### Calculated lattice parameter b and lattice parameter a of crystals of space group Immm that contain chlorine

This table covers 9 crystals of space group Immm that contain chlorine. The columns give lattice parameter b and lattice parameter a, calculated with PET-OMAD-S in UPET 0.3.1.

| crystal | b (Å) | a (Å) |
|---|---|---|
| RbK2Cl3 | 6.361 | 4.4803 |
| K4NaCl5 | 6.156 | 4.3073 |
| KNa2Cl3 | 5.920 | 4.0882 |
| Ag5I2Cl3 | 5.715 | 4.0434 |
| Ba2Hf2SiCl5 | 7.823 | 3.9386 |
| Sr2Hf2SiCl5 | 7.551 | 3.9317 |
| Ag5Br2Cl3 | 5.548 | 3.9200 |
| Ca2Hf2SiCl5 | 7.354 | 3.8784 |
| Li5BrCl4 | 5.149 | 3.6334 |

The lattice parameter a is largest for RbK2Cl3 (4.4803 Å) and smallest for Li5BrCl4 (3.6334 Å). Here the lattice parameter b says little about the lattice parameter a. No clear trend is seen. Split the table by whether the crystals contain potassium. The 3 that do have a mean lattice parameter a of 4.2919 Å. The others have a mean of 3.8909 Å.

Some of these crystals exist only on paper. Calculations of this kind cannot tell which ones can be made.